Below are PBEsol values of density, Young's modulus and formation energy for 14 crystals that contain iridium, obtained with the unnamed plane-wave code.

```
crystal              density (g/cm³)  Young's modulus (GPa)  formation energy (eV/atom)
NiPd2IrGe2 (P4/nmm)            11.71                 116.61                      −0.351
In2Ir (P4/mmm)                 11.68                 123.97                      −0.105
Ca2Ir2O5 (Pbam)                 8.76                 175.65                      −1.630
Al6Cu3Ir (P3m1)                 6.09                 200.83                      −0.396
Co2IrSn3 (Cmmm)                10.53                 205.82                      −0.177
ScIrAs (P-62m)                 10.72                 209.95                      −1.008
AlFeNiIr (Pmmm)                11.17                 221.56                      −0.352
TiAlIrW (F-43m)                12.87                 226.03                      −0.347
PtIrMo6 (Pm-3)                 13.19                 269.66                      −0.103
IrRuO4 (I4_1md)                 9.52                 277.95                      −1.011
AgIr2W (P4/mmm)                18.59                 287.14                       0.002
TiAgIr2 (P4/mmm)               15.33                 308.82                      −0.304
TiTaIrMo (F-43m)               13.95                 316.99                      −0.583
AgIrWMo (Pmm2)                 15.96                 331.69                       0.166
```

A higher density tends to go with a higher Young's modulus. Counter to this, the Young's modulus of NiPd2IrGe2 (116.61 GPa) is lower than that of IrRuO4 (277.95 GPa), although NiPd2IrGe2 has the higher density (11.71 g/cm³ against 9.52 g/cm³). Extremes of Young's modulus: AgIrWMo at 331.69 GPa and NiPd2IrGe2 at 116.61 GPa. The 3 crystals that contain silver have a mean Young's modulus of 309.22 GPa, against 213.18 GPa for the rest. Whether every one of these crystals can be made is not shown by these calculations. Some exist only on paper.